**Crystals of three elements: calculated entropy at 298 K and maximum zone-centre phonon frequency without LO shift**

We report the entropy at 298 K and maximum zone-centre phonon frequency without LO shift of 13 crystals of three elements. Each value was calculated with PBEsol, as implemented in VASP.

| crystal | structure | entropy at 298 K (J/(K·mol of atoms)) | max. phonon at Γ, no LO shift (cm⁻¹) |
|---|---|---|---|
| In2AsP | R3m | 35 | 300.47 |
| GaAlSb2 | I-42d | 36 | 313.23 |
| AlGaAu | half-Heusler | 35 | 233.03 |
| CdPdF6 | R-3 | 26 | 580.97 |
| CoW2B2 | Immm | 20 | 653.14 |
| SnPb2S3 | P-3m1 | 44 | 234.81 |
| MgZnSn | half-Heusler | 37 | 199.53 |
| Mg2PI | R-3m | 34 | 303.76 |
| NaSnAs | P6_3mc | 42 | 221.24 |
| Ca2AgPd2 | Immm | 40 | 220.68 |
| Zn4Te3Se | P-43m | 40 | 190.19 |
| SrAuO2 | P4/mmm | 33 | 555.36 |
| Al2SbAs | R3m | 30 | 355.63 |

The highest maximum zone-centre phonon frequency without LO shift in the set belongs to CoW2B2, at 653.14 cm⁻¹, while Zn4Te3Se has the lowest maximum zone-centre phonon frequency without LO shift, at 190.19 cm⁻¹. Crystals with a higher maximum zone-centre phonon frequency without LO shift tend to have a lower entropy at 298 K. SnPb2S3 departs from this trend. Its maximum zone-centre phonon frequency without LO shift is higher than that of MgZnSn (234.81 cm⁻¹ against 199.53 cm⁻¹), yet its entropy at 298 K is higher (44 J/(K·mol of atoms) against 37 J/(K·mol of atoms)). Crystals that contain tin, 3 in number, have a mean maximum zone-centre phonon frequency without LO shift of 218.53 cm⁻¹, whereas the others have one of 370.65 cm⁻¹.